### Crystals of three elements: calculated band gaps

For 9 crystals of three elements, the band gaps were determined by calculation. The method was mBJ+SOC and the code was VASP. All structures had been optimised with r2SCAN before the present calculations. The mean atomic mass is not a calculated quantity but follows directly from the chemical formula.

```
crystal,structure,band gap (eV),mean atomic mass (u)
CsSnI3,cubic perovskite,0.3,126.46
SnPbSe2,P4/mmm,0.0,120.96
RbSnI3,cubic perovskite,0.3,116.98
Ge2Sb2Te5,Cm,0.0,114.09
KSnI3,cubic perovskite,0.3,107.70
In2AsP,P-4m2,0.9,83.88
K2Sn2Se5,C2/c,1.6,78.94
Si2GeSn,P-4m2,0.7,61.88
BiVO4,I4_1/amd,2.8,53.99
```

The band gap and the mean atomic mass broadly move in opposite directions: where the former is larger, the latter is usually lower. One exception is CsSnI3 relative to Ge2Sb2Te5. The band gap is 0.3 eV for CsSnI3 and 0.0 eV for Ge2Sb2Te5, but the mean atomic mass of CsSnI3, 126.46 u, is higher than the 114.09 u of Ge2Sb2Te5.